# Results of a calculation of density and volume per atom for crystals that contain nickel

The table below lists the density and volume per atom of 13 crystals that contain nickel, all of which were calculated with r2SCAN in the unnamed code.

```json
[
  {"crystal": "MnGaNi2 (Heusler)", "density (g/cm³)": 8.4, "volume per atom (Å³)": 12.0},
  {"crystal": "NiCuRu2 (P3m1)", "density (g/cm³)": 10.8, "volume per atom (Å³)": 12.5},
  {"crystal": "CoNi2Si6 (I4/mmm)", "density (g/cm³)": 5.0, "volume per atom (Å³)": 12.7},
  {"crystal": "Ni8Si3Ge5 (Pm)", "density (g/cm³)": 7.5, "volume per atom (Å³)": 12.8},
  {"crystal": "Al2NiPt (P4/mmm)", "density (g/cm³)": 9.8, "volume per atom (Å³)": 13.1},
  {"crystal": "Al3NiPtIr (P4mm)", "density (g/cm³)": 11.0, "volume per atom (Å³)": 13.2},
  {"crystal": "Ti2NiMo (Heusler)", "density (g/cm³)": 7.2, "volume per atom (Å³)": 14.4},
  {"crystal": "Al12NiAgRh2 (I4/mmm)", "density (g/cm³)": 4.8, "volume per atom (Å³)": 14.9},
  {"crystal": "Hf3Ni4 (R-3)", "density (g/cm³)": 12.2, "volume per atom (Å³)": 15.0},
  {"crystal": "ZrInCdNi2 (Cmmm)", "density (g/cm³)": 8.5, "volume per atom (Å³)": 17.0},
  {"crystal": "In2NiAu (C2/m)", "density (g/cm³)": 10.2, "volume per atom (Å³)": 19.7},
  {"crystal": "FeNiCl4 (Cmmm)", "density (g/cm³)": 3.6, "volume per atom (Å³)": 19.8},
  {"crystal": "NiIrSn4 (P4/mmm)", "density (g/cm³)": 9.7, "volume per atom (Å³)": 20.7}
]
```

No evident connection between the volume per atom and the density can be read from the table. To obtain the density in g/cm³, the mean atomic mass in u is divided by the volume per atom in Å³, and the quotient is multiplied by 1.6605.

Although the volume per atom is almost identical for In2NiAu (19.7 Å³) and FeNiCl4 (19.8 Å³), their density differs markedly, at 10.2 g/cm³ against 3.6 g/cm³. The calculated volume per atom reaches its largest value for NiIrSn4, namely 20.7 Å³, and its smallest for MnGaNi2, namely 12.0 Å³.